### On the longitudinal speed of sound and elastic constant C13 of crystals of space group R-3m

Calculations with PET-OMat-S in UPET gave the longitudinal speed of sound and elastic constant C13 listed here for 8 crystals of space group R-3m.

```
crystal      longitudinal speed of sound (km/s)  C13 (GPa)
CuScO2                                     6.66      94.19
Y2ScAlN4                                   7.67      80.92
CoCu2Ag                                    4.54      80.54
Sc2SeS                                     5.76      63.80
La2BiSb                                    3.38      38.01
Cs4Ni3HgF12                                3.50      30.00
SiGe4                                      5.19      22.53
SiC                                       11.97     -81.38
```

SiC had the highest longitudinal speed of sound, 11.97 km/s, and La2BiSb the lowest, 3.38 km/s. Across the table, the elastic constant C13 gave no clear indication of the longitudinal speed of sound.